For 6 crystals of space group Pmm2, the entropy at 298 K, lattice parameter c and lattice parameter b were calculated with PBEsol using VASP, and the results are given below.

```
crystal	entropy at 298 K (J/(K·mol of atoms))	c (Å)	b (Å)
CdHgTeSe	48.7	6.287	4.4751
MgHgTeSe	44.2	6.151	4.4720
ZnHgTeSe	45.4	6.115	4.3301
ZnCdTeSe	42.3	6.104	4.3103
BeCdTeSe	35.1	6.005	4.1099
Ag3Sb	48.7	5.104	4.6832
```

A tendency is seen for the entropy at 298 K to be higher where the lattice parameter b is larger. One deviation is found for MgHgTeSe and ZnHgTeSe. The lattice parameter b is 4.4720 Å for MgHgTeSe and 4.3301 Å for ZnHgTeSe, while the entropy at 298 K is 44.2 J/(K·mol of atoms) and 45.4 J/(K·mol of atoms), so the entropy at 298 K of MgHgTeSe is lower despite its larger lattice parameter b.